Listed in the table are the Fermi velocity and density of states near the Fermi level of 17 crystals of space group P3m1, computed with PBE using the GPAW 26.7.0 code. The mean atomic mass, by contrast, is not a result of the calculations. It can be found from the formula.

| crystal | mean Fermi velocity (×10⁵ m/s) | mean atomic mass (u) | DOS within 0.2 eV of the Fermi level (states/eV per atom) |
|---|---|---|---|
| NbCrCN | 2.6 | 42.73 | 0.235 |
| InCuO2 | 1.9 | 52.59 | 0.450 |
| GaInAsN | 4.0 | 68.37 | 0.303 |
| MnZnPI | 2.7 | 69.55 | 0.240 |
| InCuSeS | 2.6 | 72.35 | 0.202 |
| FeCoPd | 2.5 | 73.73 | 1.165 |
| YCuTeO | 2.8 | 74.01 | 0.173 |
| VInSnC | 2.8 | 74.12 | 0.707 |
| HfNbN2 | 2.8 | 74.85 | 0.698 |
| ZrTaN2 | 2.9 | 75.05 | 0.714 |
| InCuAg | 10.9 | 95.41 | 0.272 |
| CdHgSbCl | 3.6 | 117.55 | 0.226 |
| PtTeS | 4.4 | 118.25 | 0.268 |
| PdPtSbI | 5.2 | 137.54 | 0.413 |
| Ta2GeSn | 3.2 | 138.31 | 1.326 |
| TaWGe | 4.5 | 145.81 | 0.576 |
| TaNbW | 4.9 | 152.57 | 0.984 |

If you sort the table by Fermi velocity, you will find that a higher Fermi velocity generally means a higher mean atomic mass. One exception is worth pointing out: GaInAsN has a higher Fermi velocity than VInSnC (4.0 ×10⁵ m/s against 2.8 ×10⁵ m/s), but its mean atomic mass is lower, 68.37 u compared with 74.12 u. InCuAg stands out with the highest Fermi velocity in the table (10.9 ×10⁵ m/s), while the lowest Fermi velocity belongs to InCuO2 (1.9 ×10⁵ m/s).